### Mean nearest-neighbour distance and formation energy for crystals that contain tellurium

The table below gives the mean nearest-neighbour distance and formation energy of 15 crystals that contain tellurium, which I calculated with SCAN+rVV10 in VASP.

| crystal | structure | mean nearest-neighbour distance (Å) | formation energy (eV/atom) |
|---|---|---|---|
| SrMnTeO6 | P312 | 1.97 | -2.17 |
| In3AuSb2Te2 | P-4m2 | 2.76 | -0.20 |
| CdAg2SnTe4 | I-42m | 2.76 | -0.17 |
| In3AgSb2Te2 | P-4m2 | 2.79 | -0.20 |
| Bi2TeSe2 | Cm | 2.93 | -0.24 |
| Bi4Te4SeS | P2/m | 3.04 | -0.23 |
| GaInGe2Te6 | P312 | 2.61 | -0.14 |
| CdAg2SiTe4 | I-42m | 2.63 | -0.14 |
| NaIn3Sb2Te2 | P-4m2 | 2.84 | -0.38 |
| ScRhTe | half-Heusler | 2.70 | -1.25 |
| Mg2TeSe | I-42d | 2.63 | -1.19 |
| SiTe2 | I-42d | 2.52 | -0.03 |
| KIn3Sb2Te2 | P-4m2 | 2.89 | -0.39 |
| CdAg2GeTe4 | I-42m | 2.68 | -0.13 |
| Mg2TeS | Cm | 2.54 | -1.28 |

In this set, knowing the mean nearest-neighbour distance of a crystal tells little about its formation energy. Replacing one element by the next in its group does not shift the formation energy consistently (CdAg2SiTe4 -0.14 eV/atom, CdAg2GeTe4 -0.13 eV/atom, CdAg2SnTe4 -0.17 eV/atom). With mean nearest-neighbour distance values of 2.61 Å and 2.63 Å, GaInGe2Te6 and Mg2TeSe are almost equal in this respect, yet their formation energy differs clearly: -0.14 eV/atom against -1.19 eV/atom.